# Crystals of space group P6_3/mmc: densities of states near the Fermi level from calculation

For 7 crystals of space group P6_3/mmc, the densities of states near the Fermi level were computed with revTPSS in VASP, and the results appear in the table. Before these calculations, the crystal structures had been relaxed with r2SCAN. Unlike the other columns, the mean atomic mass required no calculation beyond the formula.

| crystal | mean atomic mass (u) | DOS within 0.2 eV of the Fermi level (states/eV per atom) |
|---|---|---|
| Pt2Si | 139.41 | 0.4 |
| Zr2TlC | 99.71 | 0.3 |
| CaIn2 | 89.91 | 0.2 |
| Pd2Si | 80.31 | 0.4 |
| Zr2SnC | 78.29 | 0.4 |
| Ni2Ge | 63.34 | 0.6 |
| CaGa2 | 59.84 | 0.1 |

The highest density of states near the Fermi level belonged to Ni2Ge (0.6 states/eV per atom), the lowest to CaGa2 (0.1 states/eV per atom). Across these crystals, the density of states near the Fermi level and the mean atomic mass appeared to vary independently.